### Volume per atom and density for a set of crystals of space group I4/mmm

For 8 crystals of space group I4/mmm, I calculated the volume per atom and density with SevenNet-l3i5 in SevenNet 0.13.0. The results are in the table below.

\begin{tabular}{lrr}
\hline
crystal & volume per atom (Å³) & density (g/cm³) \\
\hline
TaAl2Ni & 15.10 & 8.1 \\
InNi3 & 13.00 & 9.3 \\
Pb4SeS3 & 27.84 & 7.5 \\
BaRu2As2 & 21.91 & 7.4 \\
Ce2CuO4 & 13.46 & 7.2 \\
Ag & 18.23 & 9.8 \\
SnPb2S3 & 26.38 & 6.6 \\
Al3W & 15.11 & 7.3 \\
\hline
\end{tabular}

The volume per atom ranges from 13.00 Å³ for InNi3 to 27.84 Å³ for Pb4SeS3. Across these crystals, the volume per atom and the density vary without any clear relation to each other. Density is the mean atomic mass divided by the volume per atom. With the mass in u and the volume in Å³, multiplying by 1.6605 gives the density in g/cm³.